The table below lists the surface energy and mean nearest-neighbour distance of 9 films that contain indium. All values were calculated with PET-OMat-S+D3(BJ) in UPET 0.3.1.

| crystal | crystal structure | film | surface energy (J/m²) | mean nearest-neighbour distance (Å) |
|---|---|---|---|---|
| GaInN2(11-20) | R3m | 10.2 Å | 1.60 | 1.9718 |
| ScInN2(11-20) | P3m1 | 5.3 Å | 1.79 | 2.0620 |
| AlInP2(100) | P-4m2 | 6.0 Å | 0.99 | 2.4292 |
| AlInAsP(010) | Pm | 14.3 Å | 0.82 | 2.4344 |
| GaInAsP(010) | Cm | 6.2 Å | 0.72 | 2.4453 |
| Ga2In3Sb2As3(11-20) | R3m | 4.4 Å | 0.52 | 2.5721 |
| In2SbAs(11-20) | P3m1 | 6.7 Å | 0.53 | 2.7012 |
| GaInSb2(11-20) | P3m1 | 6.8 Å | 0.53 | 2.7114 |
| InSb(110) | zinc blende | 4.7 Å | 0.47 | 2.8233 |

In most cases, a larger mean nearest-neighbour distance goes together with a lower surface energy. One exception: GaInSb2(11-20) has a larger mean nearest-neighbour distance than Ga2In3Sb2As3(11-20) (2.7114 Å against 2.5721 Å), while the surface energy of GaInSb2(11-20) is higher (0.53 J/m² against 0.52 J/m²). The surface energy ranges from 0.47 J/m² for InSb(110) to 1.79 J/m² for ScInN2(11-20).